Calculated mean nearest-neighbour distance and minimum direct gap of crystals that contain tellurium

The table below gives the mean nearest-neighbour distance and minimum direct gap of 16 crystals that contain tellurium, which I calculated with AM05 in VASP.

```
crystal     structure  mean nearest-neighbour distance (Å)  minimum direct gap (eV)
SnTe2O6          Pa-3                                1.906                     3.42
LiAlTe2         I-42d                                2.665                     2.41
ZnTe         wurtzite                                2.637                     1.28
GaInTeS            Pm                                2.515                     1.21
Ga2Te5           I4/m                                2.702                     0.92
Al4CdAs4Te        R3m                                2.502                     0.76
MgZnHgTe3        Imm2                                2.731                     0.69
K2VAgTe4         Fddd                                2.807                     0.69
Zn3Te2Se         P3m1                                2.540                     0.64
SnPb3Te4         C2/m                                3.185                     0.46
ZnTe           P6_422                                2.670                     0.44
Ga3CuP2Te2      P-4m2                                2.438                     0.33
Cd3Te2Se         P3m1                                2.733                     0.31
ZnCu2SiTe4      I-42m                                2.555                     0.29
Pb3Te2S        I4/mmm                                3.042                     0.25
Zn6TeSeS4        P3m1                                2.358                     0.25
```

LiAlTe2 and ZnTe (P6_422) have nearly the same mean nearest-neighbour distance (2.665 Å and 2.670 Å) but clearly different minimum direct gap (2.41 eV and 0.44 eV). For these crystals, mean nearest-neighbour distance and minimum direct gap appear unrelated.